Calculated formation energy and band gap of crystals of space group Cm

Calculations with PBE in GPAW were carried out for 11 crystals of space group Cm. The table gives the resulting formation energy and band gap. The mean atomic mass listed in the table is not a result of the calculations but follows directly from the chemical formula.

| crystal | mean atomic mass (u) | formation energy (eV/atom) | band gap (eV) |
|---|---|---|---|
| La2LuY3O9 | 58 | -3.44 | 3.651 |
| Cs3K9Zn2Se8 | 69 | -1.07 | 1.675 |
| Zn5Cd5Se8S2 | 79 | -0.66 | 0.640 |
| ScGa2As3 | 68 | -0.47 | 0.564 |
| SnPb2SeS2 | 113 | -0.50 | 0.432 |
| Ti3VO8 | 27 | -2.84 | 0.351 |
| Nb2AsP | 73 | -0.87 | 0.000 |
| Si10SnC | 34 | 0.20 | 0.000 |
| InAgSn | 114 | 0.06 | 0.000 |
| Si5Ge4SnC2 | 48 | 0.25 | 0.000 |
| Si3Ge4Sn | 62 | 0.08 | 0.000 |

- Crystals with a larger band gap tend to have a lower formation energy, although the relation is not strict.
- Not every pair follows the trend, however. Zn5Cd5Se8S2 has a larger band gap than Ti3VO8, with 0.640 eV compared with 0.351 eV, but its formation energy of -0.66 eV/atom is higher than the -2.84 eV/atom of Ti3VO8.
- Another exception is found for ScGa2As3 and Nb2AsP. Although ScGa2As3 has the larger band gap, at 0.564 eV against 0.000 eV, its formation energy of -0.47 eV/atom is higher than the -0.87 eV/atom obtained for Nb2AsP.
- For the 5 crystals that contain tin, the band gap averages 0.086 eV. The corresponding figure for the other crystals is 1.147 eV.